**Density, formation energy and mean nearest-neighbour distance of crystals of space group I4mm**

This table contains 10 crystals of space group I4mm. Their density, formation energy and mean nearest-neighbour distance were not taken from experiment but calculated with LDA in SIESTA 5.4.2. The column for the mean atomic mass is derived from the chemical formula of each crystal.

```
crystal     density (g/cm³)  formation energy (eV/atom)  mean nearest-neighbour distance (Å)  mean atomic mass (u)
CrW3O12                 6.3                      -2.286                                 1.78                  49.7
TaSbO5                  5.0                      -2.069                                 1.89                  54.7
MgSn7O8                 6.0                      -1.665                                 2.18                  61.5
BaCu2AsP                6.6                      -0.569                                 2.53                  74.1
MgCd4Te2S3              6.3                      -0.636                                 2.63                  82.5
Cd4GeTe2S3              6.4                      -0.438                                 2.61                  87.4
BaAg2AsP                7.3                      -0.524                                 2.69                  91.8
Cd4SnTe2S3              6.7                      -0.481                                 2.67                  92.0
SnPb3O4                 8.9                      -1.383                                 2.25                 100.5
BaAu2AsP               10.1                      -0.528                                 2.63                 127.4
```

The formation energy ranges from -2.286 eV/atom for CrW3O12 to -0.438 eV/atom for Cd4GeTe2S3. In general, a larger mean nearest-neighbour distance goes with a higher formation energy in this table, although the relation does not hold for every pair. Against this tendency, the formation energy of BaAg2AsP (-0.524 eV/atom) is lower than that of Cd4GeTe2S3 (-0.438 eV/atom), even though the mean nearest-neighbour distance of BaAg2AsP (2.69 Å) is larger than that of Cd4GeTe2S3 (2.61 Å). A mean formation energy of -1.851 eV/atom is obtained for the 4 crystals that contain oxygen, compared with -0.529 eV/atom for the others. No monotonic trend of the formation energy is found along the series BaCu2AsP -0.569 eV/atom, BaAg2AsP -0.524 eV/atom, BaAu2AsP -0.528 eV/atom, although only a single element is replaced by the next one down its group.